**Crystals that contain vanadium: computed transverse speed of sound, Poisson's ratio, longitudinal speed of sound and formation energy**

We calculated transverse speed of sound, Poisson's ratio, longitudinal speed of sound and formation energy for 12 crystals that contain vanadium with PET-OMat-S in UPET 0.3.1, and the results are collected in the table below.

```
crystal,transverse speed of sound (km/s),Poisson's ratio,longitudinal speed of sound (km/s),formation energy (eV/atom)
Hf4VN5 (R-3m),3.31,0.2654,5.86,-1.64
ZrVN2 (Imm2),4.79,0.2385,8.18,-1.21
V5CN4 (I4/m),4.87,0.2907,8.96,-0.94
Ti2V2Si4As3P (I4mm),4.28,0.2208,7.15,-0.53
Ti2V2PdSi3 (Pm),3.25,0.3312,6.47,-0.47
HfV2WSi4 (Pm),3.34,0.2793,6.03,-0.37
VMoSi2Ge2 (Aem2),4.28,0.1934,6.95,-0.26
TiV3Mn8 (P-4m2),2.84,0.3650,6.17,-0.17
VCo2SiGe (Cmcm),2.19,0.4082,5.57,-0.17
VFeRu2 (Heusler),3.18,0.2983,5.93,-0.09
V3Bi3N8 (Pm),1.82,0.3261,3.59,-0.02
ThV2H2 (P6/mmm),2.37,0.2859,4.33,0.04
```

ThV2H2 comes out on top for formation energy with 0.04 eV/atom, while Hf4VN5 sits at the bottom with -1.64 eV/atom. In most cases a higher formation energy goes along with a lower transverse speed of sound. Ti2V2Si4As3P and Hf4VN5 are a case where it does not hold. Ti2V2Si4As3P has -0.53 eV/atom for formation energy and Hf4VN5 has -1.64 eV/atom, yet the transverse speed of sound of Ti2V2Si4As3P is higher, at 4.28 km/s against 3.31 km/s. For formation energy, the mean is -0.95 eV/atom across the 4 crystals that contain nitrogen and -0.25 eV/atom across the others.